We calculated the minimum direct gaps of 10 crystals that contain zirconium using r2SCAN as implemented in GPAW 26.7.0, and the results are collected in the following table. Prior to these calculations, all structures were relaxed with r2SCAN+D3(BJ). The mean atomic mass given in the table follows from the composition alone and does not depend on the calculations.

```
crystal,structure,minimum direct gap (eV),mean atomic mass (u)
ZrSnS4,P3m1,2.0,56.36
ZrSnSeS3,P3m1,1.5,64.18
ZrHf3S8,P-3m1,1.4,73.60
ZrCl4,P2/c,4.0,46.60
ZrSe2,CdI2 type,1.3,83.06
ZrSnS4,P-3m1,2.0,56.36
ZrSn3Se8,P-3m1,0.5,89.93
ZrHfS4,C2/m,1.2,66.33
ZrSnSe4,P-3m1,1.3,87.64
Zr2HfSe6,R-3,1.4,92.75
```

The minimum direct gap ranges from 0.5 eV for ZrSn3Se8 to 4.0 eV for ZrCl4. A lower mean atomic mass is mostly found in crystals whose minimum direct gap is larger. For Zr2HfSe6 and ZrHfS4 the tendency does not hold. With 1.4 eV, the minimum direct gap of Zr2HfSe6 is larger than the 1.2 eV of ZrHfS4, yet its mean atomic mass, 92.75 u, is higher than 66.33 u.